Listed below are 19 crystals that contain tungsten with their volume per atom, Debye temperature and Poisson's ratio. All values were calculated with PET-OMat-S, using UPET 0.3.1.

| crystal | structure | volume per atom (Å³) | elastic Debye temperature (K) | Poisson's ratio |
|---|---|---|---|---|
| VWN2 | P6_3/mmc | 9.4 | 727 | 0.2176 |
| TiAlWC | P-3m1 | 13.7 | 502 | 0.2210 |
| TiWSi2Ge2 | F222 | 14.7 | 500 | 0.2255 |
| ZrWSn2Se8 | C2/m | 27.5 | 189 | 0.2492 |
| HfTaWC3 | I4mm | 11.3 | 517 | 0.2500 |
| NbVW2Si5 | Cm | 14.2 | 491 | 0.2631 |
| VAl2Fe4W | P4/mmm | 12.1 | 519 | 0.2810 |
| Zr2HfWO8 | P-4m2 | 11.2 | 499 | 0.2836 |
| Ta3W2C5 | R-3m | 10.9 | 501 | 0.2862 |
| HfWN2O2 | Pc | 11.1 | 482 | 0.2906 |
| TiNi3Ru3W | Pmm2 | 13.1 | 452 | 0.2908 |
| WGeO5 | Amm2 | 13.0 | 503 | 0.2982 |
| Re7W | Pmmm | 15.3 | 352 | 0.3143 |
| Ru2WMo | P4/mmm | 14.9 | 392 | 0.3199 |
| RuW7 | P-4m2 | 16.2 | 326 | 0.3267 |
| PtWMo2 | P4/mmm | 15.7 | 334 | 0.3359 |
| TiNi2W | P4/mmm | 13.3 | 358 | 0.3368 |
| WMoPb2O8 | I-4 | 15.6 | 238 | 0.3444 |
| Au7W | Fm-3m | 17.7 | 126 | 0.4452 |

A higher Debye temperature tends to go with a lower Poisson's ratio, though not in every case. Not every pair follows the tendency. WGeO5 has a higher Debye temperature than ZrWSn2Se8 (503 K and 189 K), but its Poisson's ratio is higher (0.2982 and 0.2492). VAl2Fe4W is another exception. It has the higher Debye temperature (519 K against 500 K for TiWSi2Ge2), yet its Poisson's ratio is higher, at 0.2810 against 0.2255. Taking the 3 crystals that contain carbon, the Poisson's ratio averages 0.2524, against 0.3014 for the remainder. The Poisson's ratio ranges from 0.2176 for VWN2 to 0.4452 for Au7W.